Below are calculated values of maximum atomic spin moments for 16 crystals of space group Pmmm. The calculations used PBE in SIESTA 5.4.2. Before these calculations, each structure had been relaxed with PBEsol. The mean atomic mass is not a calculated result. It follows from the formula.

```
crystal        max. spin moment of an atom (μB)  mean atomic mass (u)
Mn2PdPt                                     3.8                102.84
InFe3Ir4                                    3.2                131.40
MnCoNi5Pt                                   3.1                 75.30
Mn3CoNi8                                    3.0                 57.77
Fe3Ni8Au                                    3.0                 69.50
MnFeCoNi5                                   3.0                 57.90
InFe3Co2Ir2                                 3.0                 98.08
Fe2Co2Ni2PdPt                               2.9                 81.06
Sr2MnInO5F                                  2.8                 44.40
SrCaHfMnO6                                  2.7                 45.71
Fe2Ni3Ru3                                   2.5                 73.87
Mn3In2Co3N2                                 1.9                 59.93
TiNb2VO8                                    1.4                 34.38
Mn3Ga2Co3N2                                 1.4                 50.91
Mn3Al2Co3N2                                 1.0                 42.36
NbVIr2O8                                    0.9                 54.69
```

Mn2PdPt has the largest maximum atomic spin moment in the table, at 3.8 μB. NbVIr2O8 has the smallest, at 0.9 μB. Sorting by mean atomic mass roughly sorts by maximum atomic spin moment in the same direction. The match is not exact. Fe2Ni3Ru3 and Mn3CoNi8 do not fit the tendency. The mean atomic mass is 73.87 u for Fe2Ni3Ru3 and 57.77 u for Mn3CoNi8. The maximum atomic spin moment is 2.5 μB for Fe2Ni3Ru3 and 3.0 μB for Mn3CoNi8, so the maximum atomic spin moment of Fe2Ni3Ru3 is smaller. Likewise, Mn3In2Co3N2 has a higher mean atomic mass than Sr2MnInO5F, at 59.93 u compared with 44.40 u. Its maximum atomic spin moment of 1.9 μB is nevertheless smaller than the 2.8 μB of Sr2MnInO5F. Split the table into the 3 crystals that contain nitrogen and the rest. The mean maximum atomic spin moment is 1.4 μB for the first group and 2.7 μB for the second.